Calculated density, maximum zone-centre phonon frequency without LO shift and formation energy for crystals that contain lead

For 11 crystals that contain lead, PBE+D3(BJ) calculations in CP2K yield the density, maximum zone-centre phonon frequency without LO shift and formation energy shown in the table.

| crystal | structure | density (g/cm³) | max. phonon at Γ, no LO shift (cm⁻¹) | formation energy (eV/atom) |
|---|---|---|---|---|
| GePb4C3 | P-4m2 | 8.772 | 486.9 | 1.311 |
| GePb2C | P-4m2 | 8.264 | 412.5 | 1.057 |
| Li2GePbTe4 | I-4 | 4.928 | 359.8 | -0.341 |
| LiAlPbAs2 | Pmmm | 5.150 | 345.0 | 0.020 |
| Ge3Pb | P3m1 | 6.402 | 240.4 | 0.215 |
| Cd2PbSe3 | I-4m2 | 5.694 | 178.0 | -0.430 |
| CdPbTeSe | Pmm2 | 5.819 | 162.8 | -0.281 |
| ZnPbTe2 | P-4m2 | 5.931 | 162.1 | -0.182 |
| HgPbTeSe | R3m | 6.676 | 152.1 | -0.152 |
| SnPbI4 | P2/m | 5.504 | 133.0 | -0.939 |
| RbPb2I5 | I4/mcm | 6.050 | 110.9 | -1.207 |

A higher formation energy usually goes with a higher maximum zone-centre phonon frequency without LO shift in this set. HgPbTeSe and Li2GePbTe4 go the other way. HgPbTeSe has the higher formation energy, -0.152 eV/atom against -0.341 eV/atom, and still its maximum zone-centre phonon frequency without LO shift is lower, 152.1 cm⁻¹ against 359.8 cm⁻¹. The formation energy ranges from -1.207 eV/atom for RbPb2I5 up to 1.311 eV/atom for GePb4C3. Averaged over the 4 crystals that contain germanium, the formation energy is 0.560 eV/atom. The other crystals average -0.453 eV/atom.